Crystals of space group Cmmm compared by longitudinal speed of sound, mean nearest-neighbour distance, Young's modulus and density

The table below lists the calculated longitudinal speed of sound, mean nearest-neighbour distance, Young's modulus and density of 10 crystals of space group Cmmm. All values were obtained with MACE-MPA-0 in MACE.

| crystal | longitudinal speed of sound (km/s) | mean nearest-neighbour distance (Å) | Young's modulus (GPa) | density (g/cm³) |
|---|---|---|---|---|
| MgZn4CdO6 | 6.093 | 2.13 | 159.77 | 6.35 |
| NaLiTa2Se6 | 4.023 | 2.64 | 67.61 | 5.98 |
| Nb2AlGa5 | 6.066 | 2.67 | 235.44 | 7.44 |
| SnPb3Te4 | 2.957 | 3.25 | 51.83 | 7.47 |
| SnPb3Se4 | 3.134 | 3.08 | 55.02 | 7.41 |
| Ni3Pd | 5.706 | 2.58 | 228.15 | 9.63 |
| In3Ni2Cu | 4.209 | 2.65 | 108.18 | 8.04 |
| SnPb3S4 | 3.515 | 2.97 | 62.76 | 6.75 |
| NbW3 | 5.507 | 2.75 | 331.94 | 16.19 |
| HfSiSn2O8 | 6.973 | 1.93 | 270.82 | 6.96 |

The longitudinal speed of sound ranges from 2.957 km/s for SnPb3Te4 to 6.973 km/s for HfSiSn2O8. Crystals with a larger mean nearest-neighbour distance tend, on the whole, to have a lower longitudinal speed of sound. One departure from the rule concerns Nb2AlGa5 and NaLiTa2Se6. Although Nb2AlGa5 has the larger mean nearest-neighbour distance (2.67 Å, compared with 2.64 Å), its longitudinal speed of sound of 6.066 km/s is higher than the 4.023 km/s of NaLiTa2Se6. In the series SnPb3S4 3.515 km/s, SnPb3Se4 3.134 km/s, SnPb3Te4 2.957 km/s, only one element changes, moving down a group of the periodic table, and the longitudinal speed of sound falls at every step. Calculations of this kind cannot show whether all of these crystals can actually be made, and some of them exist only on paper.